Results for crystals of space group C2: bulk modulus, band gap, formation energy and shear modulus

For 7 crystals of space group C2, the table gives the bulk modulus, band gap, formation energy and shear modulus as calculated with r2SCAN in GPAW.

```
crystal      bulk modulus (GPa)  band gap (eV)  formation energy (eV/atom)  shear modulus (GPa)
Al3GaRu2                  184.6            0.2                     −0.6942                  111
In2Cu2SeS3                 71.1            0.3                     −0.6327                   26
Al3GaOs2                  206.1            0.6                     −0.5204                  123
Cd2Ge2AsP3                 71.7            0.9                     −0.1661                   37
Li2Ga2TeSe3                37.0            2.5                     −0.9721                   18
Li2Ga2TeS3                 42.1            3.0                     −1.0657                   21
Cs2AlGaS4                  17.2            3.8                     −1.4228                    8
```

The ranking by shear modulus coincides with the ranking by bulk modulus, without exception. In the table, the highest shear modulus belongs to Al3GaOs2 (123 GPa) and the lowest shear modulus to Cs2AlGaS4 (8 GPa).